### Work function and mean nearest-neighbour distance of films with (11-20) faces

Below are work function and mean nearest-neighbour distance of 9 films with (11-20) faces. All values come from PBEsol calculations in the unnamed plane-wave code.

| crystal | crystal structure | film | work function (eV) | mean nearest-neighbour distance (Å) |
|---|---|---|---|---|
| TiWC2(11-20) | R-3m | 4.6 Å | 4.3 | 2.079 |
| TaNb3C4(11-20) | R-3m | 6.3 Å | 4.1 | 2.115 |
| NaMoSO(11-20) | R3m | 7.6 Å | 2.7 | 2.131 |
| AlCo2(11-20) | P-3m1 | 5.9 Å | 4.9 | 2.375 |
| Al6CoNiCu2(11-20) | P3m1 | 8.1 Å | 4.7 | 2.391 |
| Al6Cu3Ir(11-20) | P3m1 | 4.1 Å | 4.7 | 2.464 |
| Li4InAg2Bi(11-20) | R3m | 9.3 Å | 3.9 | 2.740 |
| BaHfAs2(11-20) | R-3m | 6.0 Å | 3.4 | 2.768 |
| ThHg2(11-20) | P6_3/mmc | 9.7 Å | 4.2 | 2.979 |

The mean nearest-neighbour distance varies without clear regard to the work function. Of the crystals listed, AlCo2(11-20) has the largest work function (4.9 eV) and NaMoSO(11-20) the smallest work function (2.7 eV).